Crystals with the fluorite structure: lattice parameter a, Fermi velocity and density

For this table we took 9 crystals with the fluorite structure and ran WC calculations in Quantum ESPRESSO 7.5 to get their lattice parameter a, Fermi velocity and density.

```
crystal  a (Å)  mean Fermi velocity (×10⁵ m/s)  density (g/cm³)
CoMo2    5.678                           3.347             9.10
AlMo2    5.911                           3.446             7.04
RuSi2    5.643                           5.542             5.81
NiSi2    5.403                           6.684             4.84
CoSi2    5.322                           7.537             5.07
IrSi2    5.690                           8.200             8.96
AuSn2    6.697                           9.543             9.60
ZnGa2    5.975                          13.244             6.38
ZnIn2    6.510                          13.399             7.10
```

- Of all the crystals, AuSn2 had the highest density, 9.60 g/cm³, and NiSi2 had the lowest density, 4.84 g/cm³.
- Crystals whose density was higher usually had a lattice parameter a that was larger as well, with some exceptions.
- An exception we marked was CoMo2. Its density of 9.10 g/cm³ was higher than the 6.38 g/cm³ of ZnGa2, but its lattice parameter a of 5.678 Å came out smaller than the 5.975 Å of ZnGa2.
- Averaged over the 4 crystals that contain silicon, the density came to 6.17 g/cm³, and over the rest to 7.84 g/cm³.